**Electron affinity, minimum direct gap, surface energy and ionisation energy for a set of films with (001) faces that contain selenium**

Each of the 13 films with (001) faces that contain selenium in the table was calculated with PBE using GPAW, and the columns give their electron affinity, minimum direct gap, surface energy and ionisation energy.

| crystal | crystal structure | film | electron affinity (eV) | minimum direct gap (eV) | surface energy (J/m²) | ionisation energy (eV) |
|---|---|---|---|---|---|---|
| SnSe2(001) | Fd-3m | 8.3 Å | 5.280 | 0.370 | 0.21 | 5.65 |
| PtSnSe(001) | P2_13 | 12.7 Å | 4.637 | 0.510 | 0.75 | 5.01 |
| CdSe2(001) | Pa-3 | 10.1 Å | 4.337 | 0.889 | 0.19 | 4.95 |
| BiSeCl(001) | Pnma | 7.8 Å | 4.270 | 1.849 | 0.07 | 6.05 |
| BaAg2SnSe4(001) | I222 | 8.6 Å | 4.166 | 0.968 | 0.19 | 5.13 |
| Ag2Se(001) | P2_12_12_1 | 3.8 Å | 3.973 | 0.834 | 0.23 | 4.52 |
| Na3PSe4(001) | P-42_1c | 11.2 Å | 3.937 | 1.530 | 0.23 | 5.46 |
| KSbSe2(001) | P2/c | 6.3 Å | 3.785 | 1.121 | 0.10 | 4.91 |
| NaBiSe2(001) | Fd-3m | 9.1 Å | 3.563 | 1.543 | 0.23 | 4.82 |
| CsBSe3(001) | P2_1/c | 6.1 Å | 2.945 | 1.571 | 0.16 | 4.50 |
| CaSe(001) | rock salt | 14.9 Å | 2.589 | 2.212 | 0.37 | 4.80 |
| BaSe(001) | rock salt | 13.3 Å | 2.302 | 1.937 | 0.28 | 4.24 |
| KNaSe(001) | Pnma | 8.8 Å | 1.558 | 1.773 | 0.30 | 3.33 |

There is a general tendency in the table for the electron affinity to be larger when the ionisation energy is higher. Na3PSe4(001) and CdSe2(001) show that the rule can fail. The ionisation energy is higher for Na3PSe4(001) (5.46 eV) than for CdSe2(001) (4.95 eV), whereas the electron affinity is smaller for Na3PSe4(001) (3.937 eV) than for CdSe2(001) (4.337 eV). The ionisation energy ranges from 3.33 eV for KNaSe(001) to 6.05 eV for BiSeCl(001).